SevenNet 0.13.0 was used with SevenNet-l3i5 for all entries. The table holds elastic constant C13, minimum optical phonon frequency and volume per atom. It covers 9 crystals of space group R-3m.

| crystal | C13 (GPa) | min. optical phonon at Γ (cm⁻¹) | volume per atom (Å³) |
|---|---|---|---|
| Zr2TeS3 | 26.91 | 46.17 | 25.829 |
| InCu3O2 | 40.67 | 44.73 | 15.477 |
| GeSnS2 | 47.86 | −106.85 | 22.659 |
| Au2C3I | 100.64 | 77.87 | 15.530 |
| ZnSiN2 | 122.23 | −57.77 | 8.876 |
| Co2Cu3 | 126.27 | 55.82 | 11.511 |
| Mn2Co4HgGe | 133.54 | 63.13 | 12.534 |
| Ti4Cr2AlSn | 138.62 | 67.41 | 15.848 |
| CoIrSi4 | 156.88 | 87.42 | 14.078 |

There is a trend here. Where the elastic constant C13 is higher, the minimum optical phonon frequency is mostly higher as well. GeSnS2 and Zr2TeS3 break this trend. GeSnS2 has the higher elastic constant C13 of the two, 47.86 GPa against 26.91 GPa. Yet its minimum optical phonon frequency is lower: −106.85 cm⁻¹ against 46.17 cm⁻¹. Averages help here. The 3 crystals that contain cobalt reach a mean minimum optical phonon frequency of 68.79 cm⁻¹. The rest give a mean of 11.93 cm⁻¹. CoIrSi4 has the highest minimum optical phonon frequency in the table, at 87.42 cm⁻¹. GeSnS2 has the lowest, at −106.85 cm⁻¹.

Look at the negative entries in this table. A negative frequency here stands for an imaginary one. An imaginary frequency means the structure is not stable in this form.